# Calculated longitudinal speed of sound, elastic constant C44 and transverse speed of sound for crystals of space group F-43m

The table below lists the longitudinal speed of sound, elastic constant C44 and transverse speed of sound of 11 crystals of space group F-43m. All values were calculated with PBEsol in VASP.

\begin{tabular}{lrrr}
\hline
crystal & longitudinal speed of sound (km/s) & C44 (GPa) & transverse speed of sound (km/s) \\
\hline
Mg4SiPbO8 & 6.856 & 82 & 3.7 \\
NbFeCoSi & 6.555 & 98 & 3.1 \\
MnCoOsSi & 6.009 & 142 & 3.0 \\
Li2AlRh & 5.563 & 61 & 3.0 \\
Li2GaRh & 4.901 & 65 & 2.6 \\
TiTaRuW & 5.086 & 73 & 2.5 \\
TaIrWMo & 4.904 & 130 & 2.3 \\
Li2InRh & 4.268 & 50 & 2.1 \\
LiGaInPt & 3.729 & 44 & 1.6 \\
Na2AuSn & 3.038 & 23 & 1.5 \\
WTeS & 3.154 & 22 & 1.3 \\
\hline
\end{tabular}

As a rough trend, the longitudinal speed of sound is higher for crystals whose transverse speed of sound is higher. Li2GaRh departs from this tendency: its transverse speed of sound is higher than that of TiTaRuW (2.6 km/s against 2.5 km/s), yet its longitudinal speed of sound is lower (4.901 km/s against 5.086 km/s). For the crystals that contain silicon, 3 in total, the mean transverse speed of sound is 3.3 km/s. For the rest it is 2.1 km/s.